Values of distance to the site's neighbours and change in volume per atom in point defects in crystals that contain germanium

Calculations with LDA in CP2K supplied the distance to the site's neighbours and change in volume per atom of the 11 point defects in crystals that contain germanium shown in the table.

```
crystal     crystal structure                                              defect  mean distance to neighbours (Å)  change in volume (%)
Si9Ge                     R3m                          Bi-doped, cell of 40 atoms                           2.5936                  1.42
CdGeP2                  I-42d                          Ti-doped, cell of 32 atoms                           2.4056                 -0.60
SiGe5                    C2/m                          Al-doped, cell of 24 atoms                           2.4179                  0.59
Ge5C3                   P-43m                                             16.7% N                           2.0606                  0.27
Si4GeC                   P3m1                           P-doped, cell of 24 atoms                           2.0180                 -0.44
Cu2HgGeS4              Pmn2_1                          In-doped, cell of 32 atoms                           2.4361                  1.79
Ge2As2Te5               P-3m1                                              20% Bi                           2.9153                 -1.69
ScInGe2Te5               P3m1                                               5% Sb                           2.7241                 -0.52
Si11Ge                  P-4m2                                             9.09% B                           2.0965                 -7.08
Si2Ge3Sn5                 R3m                          In-doped, cell of 30 atoms                           2.6981                 -0.20
Si3Ge3Sn2                P3m1  16.7% Al, −1.5% biaxial strain in the (0001) plane                           2.5079                  1.28
```

The distance to the site's neighbours is largest for Ge2As2Te5 with 20% Bi, with 2.9153 Å, and smallest for P-doped Si4GeC, with 2.0180 Å. Across the table, the distance to the site's neighbours and the change in volume per atom vary without a recognizable connection.